**Calculated volume per atom, density and formation energy for crystals of two elements**

This table lists the volume per atom, density and formation energy of 15 crystals of two elements. The values were calculated with PBEsol+D3(BJ) in GPAW. Unlike the other values, the mean atomic mass is not a result of the calculations. It is taken from the formula.

<table>
<tr><th>crystal</th><th>structure</th><th>volume per atom (Å³)</th><th>density (g/cm³)</th><th>formation energy (eV/atom)</th><th>mean atomic mass (u)</th></tr>
<tr><td>CsCl</td><td>rock salt</td><td>38.894</td><td>3.59</td><td>−2.152</td><td>84.2</td></tr>
<tr><td>Li2S</td><td>antifluorite</td><td>14.556</td><td>1.75</td><td>−1.463</td><td>15.3</td></tr>
<tr><td>Al2Au</td><td>antifluorite</td><td>17.594</td><td>7.89</td><td>−0.411</td><td>83.6</td></tr>
<tr><td>LaZn5</td><td>P6/mmm</td><td>16.635</td><td>7.75</td><td>−0.309</td><td>77.6</td></tr>
<tr><td>SiC</td><td>P6_3mc</td><td>10.215</td><td>3.26</td><td>−0.289</td><td>20.0</td></tr>
<tr><td>RbN2</td><td>I4/mmm</td><td>19.975</td><td>3.14</td><td>−0.269</td><td>37.8</td></tr>
<tr><td>CaZn5</td><td>P6/mmm</td><td>15.965</td><td>6.36</td><td>−0.235</td><td>61.2</td></tr>
<tr><td>ZnTe</td><td>P6_422</td><td>23.950</td><td>6.69</td><td>−0.228</td><td>96.5</td></tr>
<tr><td>LiZn</td><td>Fd-3m</td><td>13.101</td><td>4.58</td><td>−0.215</td><td>36.2</td></tr>
<tr><td>LiAl</td><td>Fd-3m</td><td>15.129</td><td>1.86</td><td>−0.185</td><td>17.0</td></tr>
<tr><td>B6As</td><td>R-3m</td><td>9.003</td><td>3.68</td><td>−0.166</td><td>20.0</td></tr>
<tr><td>Se3S</td><td>Im-3m</td><td>19.691</td><td>5.67</td><td>0.098</td><td>67.2</td></tr>
<tr><td>SeS3</td><td>Im-3m</td><td>17.212</td><td>4.22</td><td>0.132</td><td>43.8</td></tr>
<tr><td>SiC</td><td>rock salt</td><td>8.098</td><td>4.11</td><td>0.306</td><td>20.0</td></tr>
<tr><td>GeC</td><td>P6_3mc</td><td>11.812</td><td>5.95</td><td>0.342</td><td>42.3</td></tr>
</table>

Most crystals with a larger volume per atom also show a higher mean atomic mass. This does not have to hold for every pair. Comparing RbN2 and LaZn5 shows an exception. The volume per atom is larger for RbN2 (19.975 Å³) than for LaZn5 (16.635 Å³). The mean atomic mass, however, is lower for RbN2 (37.8 u) than for LaZn5 (77.6 u).

The table spans values of the volume per atom from 8.098 Å³ to 38.894 Å³. The top value is found for CsCl. The bottom value is found for SiC (rock salt). I split the table into two groups. The 3 crystals that contain carbon have a mean volume per atom of 10.042 Å³. For the rest, the mean is 18.475 Å³.